This page collects calculated densities of states near the Fermi level for 8 crystals that contain vanadium. The calculations used LDA as implemented in VASP. Before these calculations, all structures had been relaxed with r2SCAN. Unlike the other columns, the mean atomic mass needs no calculation and follows from the formula.

```
crystal   structure  mean atomic mass (u)  DOS within 0.2 eV of the Fermi level (states/eV per atom)
V2SiC          R-3m                  35.5                                                       1.02
VS2          rutile                  38.4                                                       0.87
Nb2V2CN3       P3m1                  42.7                                                       0.55
Ti2VMoN2       Imm2                  45.1                                                       0.73
VCuBr2F        P2/m                  58.7                                                       0.62
VGe2         P6_222                  65.4                                                       0.64
Ta2VN3        P-6m2                  75.8                                                       0.09
Ta3VC4        Pm-3m                  80.2                                                       0.45
```

- Of all entries, V2SiC reaches the highest density of states near the Fermi level with 1.02 states/eV per atom, while Ta2VN3 stays at 0.09 states/eV per atom, the lowest value listed.
- The mean atomic mass and the density of states near the Fermi level tend to move in opposite directions: where the mean atomic mass is higher, the density of states near the Fermi level is usually lower.
- Compare VGe2 and Nb2V2CN3: the mean atomic mass of VGe2 is higher (65.4 u against 42.7 u), while its density of states near the Fermi level of 0.64 states/eV per atom is higher than the 0.55 states/eV per atom of Nb2V2CN3.
- Averaged over the 3 crystals that contain nitrogen, the density of states near the Fermi level is 0.46 states/eV per atom. For the rest it is 0.72 states/eV per atom.